# Crystals that contain titanium and their computed density and volume per atom

The values of density and volume per atom below were calculated, not measured. They cover 16 crystals that contain titanium and were obtained with BLYP+D3(BJ) in VASP 6.6.1. Unlike the other columns, the mean atomic mass follows from the formula and was not calculated.

| crystal | structure | density (g/cm³) | mean atomic mass (u) | volume per atom (Å³) |
|---|---|---|---|---|
| TiTe2 | CdI2 type | 6.6 | 101.02 | 25.50 |
| TiSe | P4/nmm | 5.1 | 63.42 | 20.62 |
| TiAl | CsCl type | 4.2 | 37.42 | 14.92 |
| TiSi2 | Fddd | 4.3 | 34.68 | 13.46 |
| BaTiO3 | R3m | 5.9 | 46.64 | 13.22 |
| BaTiO3 | Amm2 | 5.9 | 46.64 | 13.20 |
| BaTiO3 | Cm | 5.9 | 46.64 | 13.20 |
| TiO2 | I4_1/amd | 3.8 | 26.62 | 11.51 |
| TiNF | Pmmn | 4.0 | 26.96 | 11.12 |
| ZrTiN2 | P4/mmm | 6.5 | 41.78 | 10.74 |
| TiO2 | P4_2/mnm | 4.2 | 26.62 | 10.52 |
| TiC | WC type | 4.8 | 29.94 | 10.44 |
| TiC | rock salt | 5.1 | 29.94 | 9.84 |
| TiH | rock salt | 4.8 | 24.44 | 8.41 |
| TiB2 | P6/mmm | 4.7 | 23.16 | 8.19 |
| TiH2 | I4/mmm | 4.1 | 16.63 | 6.73 |

The largest volume per atom belongs to TiTe2. The smallest belongs to TiH2. On the whole, the mean atomic mass follows the volume per atom upward. TiAl and BaTiO3 (Amm2) go against the tendency. The volume per atom is larger for TiAl, at 14.92 Å³ against 13.20 Å³. Its mean atomic mass is still lower, at 37.42 u against 46.64 u.